## Calculated maximum shift of a host atom and defect formation energy of point defects in crystals that contain rubidium

For 12 point defects in crystals that contain rubidium, the maximum shift of a host atom and defect formation energy below were calculated with SevenNet-l3i5 using SevenNet 0.13.0.

```
crystal    crystal structure                                             defect  max. shift of a host atom (Å)  defect formation energy (eV)
RbMgF3              P6_3/mmc         Rb vacancy (site 1 of 2), cell of 29 atoms                           0.11                          5.41
Rb2Sn2O3                R-3m         Rb vacancy (site 2 of 2), cell of 27 atoms                           0.21                          1.70
RbKAl2F8                Cmmm                   F interstitial, cell of 25 atoms                           1.38                          0.78
RbF                 P6_3/mmc                       Rb vacancy, cell of 31 atoms                           0.23                         −1.58
RbZn4As3              P4/mmm                       Rb vacancy, cell of 31 atoms                           0.07                          1.66
ThRbCuS3                Cmcm                       Cu vacancy, cell of 35 atoms                           0.22                          0.70
RbCaF3      cubic perovskite                        F vacancy, cell of 39 atoms                           0.15                          4.77
Rb2IrF6                P-3m1                   F interstitial, cell of 28 atoms                           0.99                         −0.97
RbKBa6                 P-6m2  Rb-on-Ba antisite (site 1 of 2), cell of 24 atoms                           0.21                          0.14
RbVBr3              P6_3/mmc                       Rb vacancy, cell of 29 atoms                           0.12                          2.00
CsRbB2C14               Imm2                        B vacancy, cell of 35 atoms                           0.07                          6.14
Rb2PtI6                Fm-3m                   O interstitial, cell of 37 atoms                           0.08                          1.94
```

- A larger maximum shift of a host atom tends to go with a lower defect formation energy.
- Against this, the F vacancy in RbCaF3 has a larger maximum shift of a host atom than the Rb vacancy in RbZn4As3 (0.15 Å against 0.07 Å) but a higher defect formation energy (4.77 eV against 1.66 eV).
- Mean maximum shift of a host atom: 0.57 Å for the 5 crystals that contain fluorine, 0.14 Å for the rest.

Each defect is neutral, and its energy is for exchange of atoms with the pure elements.